Calculated net spin moments per atom of crystals that contain iron

In the following table, 19 crystals that contain iron are compared by their net spin moments per atom, as calculated with r2SCAN in VASP. Structural relaxation preceded the calculations and was carried out with PBE. As a quantity determined by the formula, the mean atomic mass is not among the calculated results.

| crystal | structure | mean atomic mass (u) | net moment per atom (μB) |
|---|---|---|---|
| MnFeNi3Pt3 | P-4m2 | 109 | 1.315 |
| BaFeHgAs2 | I-4m2 | 109 | 0.000 |
| Fe5Co3Pt2 | R-3m | 85 | 2.226 |
| FeAuSi2 | Pmn2_1 | 77 | 0.254 |
| Fe3Bi3S8 | R-3m | 75 | 0.929 |
| Mn2FeNi4Pt | P4mm | 74 | 1.719 |
| Cr3Fe3Sn2 | P-6m2 | 70 | 0.987 |
| Fe3Pd | Cu3Au type | 68 | 2.280 |
| Fe2Co3Ni3 | P-4m2 | 58 | 1.635 |
| FeNi2 | I4/mmm | 58 | 1.405 |
| Fe4Co3Ni | Im-3m | 57 | 2.279 |
| Fe2Ni | I4/mmm | 57 | 2.075 |
| ZnFe3C | Pm-3m | 49 | 1.361 |
| Fe4Si3Ge | R3 | 48 | 0.557 |
| FeI3O9 | P6_3 | 45 | 0.385 |
| FeNiN | P4/mmm | 43 | 0.958 |
| AlFe2B2 | Cmmm | 32 | 0.596 |
| CrFe3O6 | R3 | 32 | 0.800 |
| NaScFe2O4 | P4/mmm | 30 | 0.872 |

Knowing the net spin moment per atom of a crystal in this table gives little indication of its mean atomic mass. Taken as a group, the 3 crystals that contain cobalt average 2.047 μB in net spin moment per atom. The others average 1.031 μB. Of the crystals listed, Fe3Pd has the largest net spin moment per atom, at 2.280 μB, and BaFeHgAs2 has the smallest, at 0.000 μB.